# Calculated shear modulus, longitudinal speed of sound, volume per atom and density of crystals that contain lanthanum

We calculate the shear modulus, longitudinal speed of sound, volume per atom and density of 15 crystals that contain lanthanum with SevenNet-l3i5 in SevenNet 0.13.0, and the table below gives the results.

| crystal | shear modulus (GPa) | longitudinal speed of sound (km/s) | volume per atom (Å³) | density (g/cm³) |
|---|---|---|---|---|
| LaAs3O9 (C222_1) | 20 | 4.4 | 16.25 | 3.991 |
| La2YAu3O6 (C2/m) | 20 | 4.1 | 18.85 | 7.733 |
| LaInCu2O4 (C2/m) | 26 | 4.9 | 16.23 | 5.689 |
| La4Se3N2 (Pnnm) | 27 | 4.1 | 26.33 | 5.749 |
| La2TiSnO6 (R-3) | 34 | 4.7 | 14.64 | 6.128 |
| La4SeS3O4 (Cm) | 34 | 4.8 | 19.99 | 5.503 |
| LaZnPt4 (Cmmm) | 38 | 3.7 | 18.83 | 14.475 |
| La3ScO6 (R3) | 44 | 5.4 | 15.99 | 5.792 |
| La3AlO6 (Amm2) | 48 | 5.6 | 14.87 | 6.025 |
| La2YAlO6 (R-3) | 52 | 5.9 | 13.36 | 6.085 |
| LaScSi2O7 (C2) | 56 | 7.1 | 13.08 | 4.062 |
| La2ScGaO6 (C2/m) | 66 | 6.2 | 12.84 | 6.315 |
| LaCo3Si2 (P6/mmm) | 66 | 5.8 | 14.60 | 7.051 |
| RbLaZr2O6 (P4/mmm) | 80 | 6.8 | 14.73 | 5.666 |
| La2AlFeO6 (Fm-3m) | 90 | 5.8 | 11.56 | 6.557 |

With almost equal longitudinal speed of sound, 5.9 km/s for La2YAlO6 and 5.8 km/s for La2AlFeO6, the two crystals still differ clearly in shear modulus (52 GPa and 90 GPa). We see longitudinal speed of sound and shear modulus move together in most rows: a crystal with a higher longitudinal speed of sound usually has a higher shear modulus. LaInCu2O4 and LaZnPt4 go against this tendency: LaInCu2O4 has the higher longitudinal speed of sound (4.9 km/s against 3.7 km/s), yet its shear modulus is lower, 26 GPa against 38 GPa.